Calculations with PBEsol, carried out in GPAW, yielded the defect formation energy and maximum gap near the Fermi level of the 7 magnesium interstitials shown in the table.

```
crystal,crystal structure,defect,defect formation energy (eV),max. gap near the Fermi level (eV)
Mg2NCl,R-3m,"Mg interstitial, cell of 29 atoms",6.481,1.81
MgZnO2,Pmc2_1,"Mg interstitial, cell of 33 atoms",1.523,1.54
MgSe,wurtzite,"Mg interstitial, cell of 37 atoms",2.507,2.04
Mg2Zn2SeS3,P3m1,"Mg interstitial, cell of 33 atoms",1.087,0.62
MgCd2SeS2,Cm,"Mg interstitial, −2.4% biaxial strain in the (11-20) plane, cell of 25 atoms",1.476,0.74
MgAlGaSe4,I-4,"Mg interstitial, cell of 36 atoms",1.164,1.85
Mg2Zn4Te3Se3,P3m1,"Mg interstitial, cell of 37 atoms",0.961,0.37
```

- A larger maximum gap near the Fermi level is in general accompanied by a higher defect formation energy.
- An exception is formed by the Mg interstitial in MgAlGaSe4 and the Mg interstitial in MgZnO2: the Mg interstitial in MgAlGaSe4 has the larger maximum gap near the Fermi level (1.85 eV against 1.54 eV), yet its defect formation energy is lower (1.164 eV against 1.523 eV).
- Crystals that contain zinc, 3 in number, average 0.84 eV in maximum gap near the Fermi level, while the remaining crystals average 1.61 eV.

Defect energies are stated for neutral defects, with atoms exchanged with the pure elements.